# Electron affinity and ionisation energy computed for films with (001) faces

The table lists the electron affinity and ionisation energy of 18 films with (001) faces, as calculated with HSE06@PBE in GPAW. All structures had been relaxed with PBEsol before the values were calculated.

| crystal | crystal structure | film | electron affinity (eV) | ionisation energy (eV) |
|---|---|---|---|---|
| CdSnO3(001) | C2/m | 14.1 Å | 5.9 | 8.2 |
| BaO(001) | rock salt | 14.0 Å | 0.9 | 4.3 |
| PtI2(001) | P2_1/c | 6.8 Å | 5.3 | 6.1 |
| K2MgH2F2(001) | I4/mmm | 19.9 Å | 0.7 | 5.1 |
| RbF(001) | rock salt | 16.8 Å | 0.6 | 7.5 |
| Na2CdSnS4(001) | I-42m | 9.9 Å | 5.5 | 6.8 |
| TaAlO4(001) | P2/c | 9.8 Å | 3.1 | 8.0 |
| TaNO(001) | C2/m | 12.8 Å | 3.9 | 6.8 |
| LiBr(001) | rock salt | 8.1 Å | 1.4 | 7.4 |
| ZrNF(001) | P2_1/c | 7.9 Å | 1.2 | 3.6 |
| YNbO4(001) | P2/c | 5.3 Å | 2.4 | 8.5 |
| AlH3(001) | Pnnm | 8.6 Å | 3.1 | 6.4 |
| ZrS2(001) | P2_1/c | 12.4 Å | 3.9 | 5.9 |
| MgZn2O3(001) | Immm | 18.0 Å | 4.5 | 7.1 |
| ZrHfO4(001) | P2/c | 5.3 Å | 1.6 | 7.1 |
| BaZrS3(001) | Pnma | 10.4 Å | 4.3 | 6.4 |
| Li3Ag2I5(001) | – | 15 Å, Ag at the surface | 3.8 | 5.7 |
| SiGeO4(001) | P2_1/c | 7.0 Å | 3.7 | 8.5 |

For these crystals, the ionisation energy shows no clear dependence on the electron affinity. The 3 crystals that contain fluorine have a mean ionisation energy of 5.4 eV, the others one of 6.9 eV.